# Formation energy, volume per atom and density of crystals that contain hafnium

For 8 crystals that contain hafnium, we calculated the formation energy, volume per atom and density. The calculations used PET-MAD-S 1.6 and were carried out in UPET 0.3.1. The mean atomic mass needs no simulation. Each formula determines it.

```
crystal              formation energy (eV/atom)  volume per atom (Å³)  mean atomic mass (u)  density (g/cm³)
HfTaZnPt (P4mm)                           -0.35                 17.06                   155             15.1
HfC (WC type)                             -0.32                 13.03                    95             12.1
Zr3HfIn6Au6 (I-42m)                       -0.36                 19.93                   145             12.1
ZrHfN2 (P3m1)                             -1.95                 11.78                    74             10.5
Hf2TaNbSi4 (Pmmm)                         -0.34                 16.59                    93              9.3
HfGeN2 (C2/m)                             -0.91                 13.34                    70              8.7
HfAlN2F (P-6m2)                           -1.82                 11.30                    50              7.4
HfTiS4 (Cmmm)                             -1.55                 20.98                    59              4.7
```

The formation energy is highest for HfC (-0.32 eV/atom) and lowest for ZrHfN2 (-1.95 eV/atom). Crystals with a higher formation energy tend to have a higher mean atomic mass as well. Compare HfC with HfTaZnPt. The formation energy is -0.32 eV/atom for HfC and -0.35 eV/atom for HfTaZnPt. The mean atomic mass is 95 u for HfC and 155 u for HfTaZnPt. So HfC has the higher formation energy but the lower mean atomic mass. Crystals that contain nitrogen number 3 here. They have a mean formation energy of -1.56 eV/atom, while the others have one of -0.58 eV/atom.